### Calculated maximum atomic spin moment and gap between filled and empty levels of point defects in crystals that contain gallium

Below are the maximum atomic spin moment and gap between filled and empty levels of 6 point defects in crystals that contain gallium. All values were calculated with r2SCAN in GPAW.

```json
[
  {"crystal": "AlGaIn2As4", "crystal structure": "P-42m", "defect": "Fe-doped, cell of 32 atoms", "max. spin moment of an atom (μB)": 3.50, "gap between filled and empty levels (eV)": 0.416},
  {"crystal": "GaCuSe2", "crystal structure": "I-42d", "defect": "Ru-doped, cell of 40 atoms", "max. spin moment of an atom (μB)": 2.02, "gap between filled and empty levels (eV)": 0.346},
  {"crystal": "Ga5InAsP5", "crystal structure": "P3m1", "defect": "20% Ti", "max. spin moment of an atom (μB)": 0.70, "gap between filled and empty levels (eV)": 0.000},
  {"crystal": "ZnGa2S4", "crystal structure": "I-4", "defect": "Sb-doped, cell of 35 atoms", "max. spin moment of an atom (μB)": 0.24, "gap between filled and empty levels (eV)": 0.724},
  {"crystal": "AlGa2As3", "crystal structure": "Imm2", "defect": "As vacancy (next to 1 Al and 3 Ga), cell of 29 atoms", "max. spin moment of an atom (μB)": 0.17, "gap between filled and empty levels (eV)": 0.035},
  {"crystal": "LiGaS2", "crystal structure": "Pna2_1", "defect": "Li-on-S antisite (site 1 of 2), cell of 32 atoms", "max. spin moment of an atom (μB)": 0.16, "gap between filled and empty levels (eV)": 0.552}
]
```

The smallest gap between filled and empty levels in the table belonged to Ga5InAsP5 with 20% Ti (0.000 eV), the largest to Sb-doped ZnGa2S4 (0.724 eV). Across the table, the gap between filled and empty levels gave no clear indication of the maximum atomic spin moment.